## Calculated values for crystals that contain oxygen: band gaps

Collected below are the band gaps of 11 crystals that contain oxygen, obtained from HSE06 calculations carried out with PySCF. Before these calculations, all structures were relaxed with PBE. Unlike the other columns, the mean atomic mass requires no calculation, since it is fixed by the formula.

```
crystal  structure  mean atomic mass (u)  band gap (eV)
LaCuSO      P4/nmm                    63            2.8
CsClO4       F-43m                    39            7.1
SiGeO4        Cmmm                    27            4.4
TiO2         Fd-3m                    27            4.6
SnO2        rutile                    50            2.0
LiCuO         Cmme                    29            1.9
RbClO4       F-43m                    31            7.0
KClO4        F-43m                    23            6.9
PbTiO3        P4mm                    61            3.2
TiO2        rutile                    27            3.1
TiO2      fluorite                    27            2.5
```

The band gap ranges from 1.9 eV for LiCuO to 7.1 eV for CsClO4. Ordering the crystals by mean atomic mass does not bring any clear order into their values of band gap.